For this sheet I ran rev-vdW-DF2 calculations in VASP on 9 crystals that contain silver. The table gives the resulting Fermi velocities. The structures used here had already been relaxed with PBEsol. The mean atomic mass is not a result of my calculations. It follows directly from the formula.

| crystal | structure | mean Fermi velocity (×10⁵ m/s) | mean atomic mass (u) |
|---|---|---|---|
| NiAg | P4/mmm | 2.9 | 83 |
| AgF | rock salt | 1.8 | 63 |
| NbCoAgRh | Pmmm | 3.7 | 91 |
| NbCoAgRu | Pmmm | 2.8 | 90 |
| InAgSn2 | P-3m1 | 8.9 | 115 |
| NiAg | CsCl type | 2.4 | 83 |
| NiAg | R-3m | 3.3 | 83 |
| Li2AgGe | Heusler | 10.0 | 49 |
| NbCoCuAg | Pmmm | 3.5 | 81 |

In this table Li2AgGe has the highest Fermi velocity, 10.0 ×10⁵ m/s, and AgF the lowest, 1.8 ×10⁵ m/s. No clear tendency links the Fermi velocity to the mean atomic mass among these crystals.